**The density and mean nearest-neighbour distance of crystals of two elements from calculation**

The 20 crystals of two elements in the table were treated with WC in SIESTA, and their density and mean nearest-neighbour distance are given as calculated. Unlike the other columns, the mean atomic mass comes from the formula, not from the calculations.

```json
[
  {"crystal": "SrPb3", "structure": "R-3m", "density (g/cm³)": 9.486, "mean nearest-neighbour distance (Å)": 3.42, "mean atomic mass (u)": 177},
  {"crystal": "NaBi3", "structure": "Cu3Au type", "density (g/cm³)": 8.980, "mean nearest-neighbour distance (Å)": 3.49, "mean atomic mass (u)": 162},
  {"crystal": "PbI2", "structure": "Pnma", "density (g/cm³)": 6.959, "mean nearest-neighbour distance (Å)": 3.21, "mean atomic mass (u)": 154},
  {"crystal": "HgSe", "structure": "wurtzite", "density (g/cm³)": 7.888, "mean nearest-neighbour distance (Å)": 2.67, "mean atomic mass (u)": 140},
  {"crystal": "NaPt2", "structure": "cubic Laves", "density (g/cm³)": 13.028, "mean nearest-neighbour distance (Å)": 2.80, "mean atomic mass (u)": 138},
  {"crystal": "Zn2Pb", "structure": "antifluorite", "density (g/cm³)": 8.043, "mean nearest-neighbour distance (Å)": 2.83, "mean atomic mass (u)": 113},
  {"crystal": "Ag3Sn", "structure": "Imm2", "density (g/cm³)": 9.962, "mean nearest-neighbour distance (Å)": 2.89, "mean atomic mass (u)": 111},
  {"crystal": "BaGe2", "structure": "CdI2 type", "density (g/cm³)": 5.668, "mean nearest-neighbour distance (Å)": 2.85, "mean atomic mass (u)": 94},
  {"crystal": "CdS", "structure": "zinc blende", "density (g/cm³)": 4.903, "mean nearest-neighbour distance (Å)": 2.51, "mean atomic mass (u)": 72},
  {"crystal": "SiGe9", "structure": "R3m", "density (g/cm³)": 4.894, "mean nearest-neighbour distance (Å)": 2.46, "mean atomic mass (u)": 68},
  {"crystal": "NiGe", "structure": "Pnma", "density (g/cm³)": 8.172, "mean nearest-neighbour distance (Å)": 2.34, "mean atomic mass (u)": 66},
  {"crystal": "CdO", "structure": "zinc blende", "density (g/cm³)": 6.537, "mean nearest-neighbour distance (Å)": 2.20, "mean atomic mass (u)": 64},
  {"crystal": "MoN", "structure": "NiAs type", "density (g/cm³)": 9.231, "mean nearest-neighbour distance (Å)": 2.17, "mean atomic mass (u)": 55},
  {"crystal": "MgCu2", "structure": "P6/mmm", "density (g/cm³)": 6.023, "mean nearest-neighbour distance (Å)": 2.53, "mean atomic mass (u)": 50},
  {"crystal": "Al3Rh", "structure": "P4/mmm", "density (g/cm³)": 5.057, "mean nearest-neighbour distance (Å)": 2.65, "mean atomic mass (u)": 46},
  {"crystal": "AlCu", "structure": "P4/mmm", "density (g/cm³)": 5.510, "mean nearest-neighbour distance (Å)": 2.56, "mean atomic mass (u)": 45},
  {"crystal": "ZrO2", "structure": "P2_1/c", "density (g/cm³)": 5.828, "mean nearest-neighbour distance (Å)": 2.09, "mean atomic mass (u)": 41},
  {"crystal": "GeO2", "structure": "P3_121", "density (g/cm³)": 4.346, "mean nearest-neighbour distance (Å)": 1.78, "mean atomic mass (u)": 35},
  {"crystal": "GeO2", "structure": "Pbcn", "density (g/cm³)": 6.115, "mean nearest-neighbour distance (Å)": 1.89, "mean atomic mass (u)": 35},
  {"crystal": "MgS", "structure": "NiAs type", "density (g/cm³)": 2.615, "mean nearest-neighbour distance (Å)": 2.62, "mean atomic mass (u)": 28}
]
```

Crystals with a larger mean nearest-neighbour distance tend to have a higher mean atomic mass as well. Compared with MoN, MgS has a larger mean nearest-neighbour distance (2.62 Å against 2.17 Å) but a lower mean atomic mass (28 u against 55 u), contrary to the trend. The same irregularity appears for Al3Rh relative to SiGe9: a larger mean nearest-neighbour distance of 2.65 Å, compared with 2.46 Å, goes with a lower mean atomic mass of 46 u, compared with 68 u. With a mean nearest-neighbour distance of 2.67 Å, HgSe nearly matches MgS at 2.62 Å, yet the mean atomic mass differs markedly, 140 u against 28 u. No crystal in the table exceeds NaBi3 in mean nearest-neighbour distance, at 3.49 Å, and none falls below GeO2 (P3_121), at 1.78 Å.